# Calculated band gap, volume per atom, density and formation energy of crystals of space group Pmm2

Calculated values of band gap, volume per atom, density and formation energy for 12 crystals of space group Pmm2 follow. Method: LAK. Program: VASP 6.6.1.

| crystal | band gap (eV) | volume per atom (Å³) | density (g/cm³) | formation energy (eV/atom) |
|---|---|---|---|---|
| Si4Ge3Sn | 0.528 | 23.5 | 3.962 | 0.083 |
| MgCdSeS | 2.359 | 26.4 | 3.898 | −1.216 |
| PtRu3 | 0.000 | 14.5 | 14.257 | 0.035 |
| IrRu3 | 0.000 | 14.2 | 14.507 | −0.060 |
| In3BAs2P2 | 0.468 | 23.8 | 4.936 | −0.172 |
| MgZn3S4 | 3.276 | 20.9 | 3.460 | −1.258 |
| Al4As3P | 2.051 | 22.8 | 3.310 | −0.625 |
| KScHf2O6 | 4.178 | 14.2 | 6.264 | −3.471 |
| VWN2 | 0.000 | 9.6 | 11.375 | −0.746 |
| Mg2TiSnO6 | 2.903 | 13.4 | 3.849 | −2.528 |
| NbWC2 | 0.000 | 11.2 | 11.123 | −0.124 |
| Ca3SbAs | 1.153 | 37.1 | 2.834 | −1.001 |

Where the formation energy is higher, the band gap is mostly smaller. The tendency fails for Si4Ge3Sn compared with VWN2: formation energy 0.083 eV/atom against −0.746 eV/atom, yet band gap 0.528 eV against 0.000 eV, so its band gap is larger despite its higher formation energy. Of the crystals, 3 contain magnesium. Their mean band gap is 2.846 eV, against 0.931 eV for the rest.